# Effective electron mass, refractive index, linear thermal expansion coefficient at 300 K and transverse speed of sound in crystals that contain zinc

The following table gives effective electron mass, refractive index, linear thermal expansion coefficient at 300 K and transverse speed of sound for 9 crystals that contain zinc. Each value is a calculated one. The method is PBEsol, and the program is VASP 6.6.1.

```
crystal,electron mass (mₑ),long-wavelength refractive index,linear thermal expansion at 300 K (×10⁻⁶/K),transverse speed of sound (km/s)
MgZn3Se4 (P-43m),0.114,2.6,6.4,2.23
ZnGa2Se4 (I-4),0.126,2.8,8.5,2.24
MgZnBeTe3 (P3m1),0.136,2.7,6.5,2.05
MgZn2Se2S (I-4m2),0.146,2.5,6.0,2.33
ZnAlGaSe4 (I-4),0.157,2.7,8.0,2.31
Mg3ZnSe4 (Cm),0.165,2.3,4.3,2.11
Li2ZnSnS4 (I-42m),0.253,2.3,8.7,2.39
MgZnF4 (I4_1md),0.488,1.5,8.8,3.22
K2MgZnF6 (Fm-3m),0.521,1.5,17.4,3.38
```

The smallest linear thermal expansion coefficient at 300 K belongs to Mg3ZnSe4 (4.3 ×10⁻⁶/K). The largest belongs to K2MgZnF6 (17.4 ×10⁻⁶/K). Crystals with a higher transverse speed of sound mostly have a larger linear thermal expansion coefficient at 300 K as well. MgZn2Se2S and ZnGa2Se4 go against this trend. MgZn2Se2S has the higher transverse speed of sound of the two, 2.33 km/s against 2.24 km/s. Yet its linear thermal expansion coefficient at 300 K is smaller: 6.0 ×10⁻⁶/K against 8.5 ×10⁻⁶/K. We can split the table in two. The 5 crystals that contain selenium average 6.6 ×10⁻⁶/K in linear thermal expansion coefficient at 300 K. The others average 10.3 ×10⁻⁶/K.